The table below lists 11 point defects in crystals that contain gallium with their maximum atomic spin moment and maximum gap near the Fermi level, all of them calculated with B3LYP in VASP. Before any of this, the structures had been relaxed with a different method, r2SCAN.

| crystal | crystal structure | defect | max. spin moment of an atom (μB) | max. gap near the Fermi level (eV) |
|---|---|---|---|---|
| GaInN2 | P3m1 | Hg-doped, cell of 36 atoms | 0.18 | 0.7 |
| Sc3Ga2InN6 | P3m1 | Ga vacancy (site 1 of 2), cell of 47 atoms | 0.28 | 0.8 |
| Al5GaAs2P4 | Cm | Ga-on-As antisite (next to 2 Al and 2 Ga), cell of 36 atoms | 0.34 | 0.8 |
| AlGa3In2N6 | P3m1 | In vacancy (site 1 of 2), cell of 35 atoms | 0.53 | 1.1 |
| Ga2CuAgSe4 | I-4 | Pd-doped, cell of 32 atoms | 0.58 | 1.3 |
| Sc2GaInN4 | P3m1 | Sc vacancy (site 2 of 2), cell of 31 atoms | 0.57 | 1.5 |
| AlGaAsP | R3m | Fe-doped, cell of 28 atoms | 3.52 | 1.9 |
| AlGaAg2S4 | I-4 | Ga vacancy, cell of 31 atoms | 0.29 | 2.0 |
| ScZnGaO4 | R3m | N-doped, cell of 28 atoms | 0.56 | 2.6 |
| Ba2TaGaO6 | Fm-3m | In-doped, cell of 40 atoms | 0.51 | 2.8 |
| AlGaO3 | R32 | 12.5% Zn | 0.11 | 5.0 |

In this table the maximum atomic spin moment and the maximum gap near the Fermi level don't show any clear relation to each other. The mean maximum gap near the Fermi level is 3.5 eV for the 3 crystals that contain oxygen and 1.3 eV for all the rest.